**Density of states near the Fermi level, mean nearest-neighbour distance and work function of films that contain hafnium**

We calculated the density of states near the Fermi level, mean nearest-neighbour distance and work function of 12 films that contain hafnium with PBE, using GPAW. The results are given in the table.

| crystal | crystal structure | film | DOS within 0.2 eV of the Fermi level (states/eV per atom) | mean nearest-neighbour distance (Å) | work function (eV) |
|---|---|---|---|---|---|
| HfN(001) | rock salt | 11.3 Å | 0.31 | 2.23 | 2.28 |
| ZrHfC2(110) | P4/mmm | 7.0 Å | 0.20 | 2.28 | 3.83 |
| HfTiSi2(010) | P2_1/m | 5.6 Å | 0.51 | 2.50 | 3.94 |
| HfPtSi2(010) | Pmc2_1 | 20.4 Å | 0.55 | 2.56 | 3.46 |
| HfSi(001) | Pnma | 5.2 Å | 0.93 | 2.56 | 4.15 |
| ZrHfSi2(100) | – | 11 Å, Zr at the surface | 0.52 | 2.62 | 3.62 |
| ZrHf2TaSi4(100) | – | 11 Å, Ta at the surface | 0.44 | 2.63 | 4.13 |
| HfVGe(001) | I4/mmm | 7.2 Å | 0.76 | 2.65 | 3.21 |
| Hf2Ga(101) | I4/mcm | 10.4 Å | 0.95 | 2.78 | 3.69 |
| HfGa(11-20) | WC type | 9.4 Å | 0.87 | 2.85 | 3.18 |
| Sc2Zr3Hf3(0001) | – | 10 Å, Zr at the surface | 1.27 | 3.01 | 4.11 |
| ScHf2(11-20) | – | 10 Å, Sc at the surface | 0.87 | 3.04 | 3.01 |

The density of states near the Fermi level shows no clear trend with the work function. HfSi(001) has the largest work function, at 4.15 eV, and HfN(001) the smallest, at 2.28 eV.